This entry holds the band gap and effective electron mass of 6 crystals of three elements, as calculated with BLYP in VASP. Structural relaxation was done beforehand with r2SCAN. The mean atomic mass is not a calculated result. It follows directly from the formula.

```
crystal	band gap (eV)	electron mass (mₑ)	mean atomic mass (u)
Nb2Pd3Se8 (Pbam)	0.58	0.601	87
HfGe2N4 (spinel)	2.47	0.701	54
ZrTi3O8 (Pm)	2.93	1.671	30
LiNbS3 (R3c)	0.89	0.773	39
Si3SnO8 (C2)	3.64	0.754	28
KSbS2 (C2/c)	1.60	0.495	56
```

In most pairs of crystals, the one with the larger band gap has the lower mean atomic mass. The tendency does not hold for HfGe2N4 and LiNbS3. Although HfGe2N4 has the larger band gap, 2.47 eV compared with 0.89 eV, its mean atomic mass of 54 u is higher than the 39 u of LiNbS3. The band gap is largest for Si3SnO8, with 3.64 eV, and smallest for Nb2Pd3Se8, with 0.58 eV.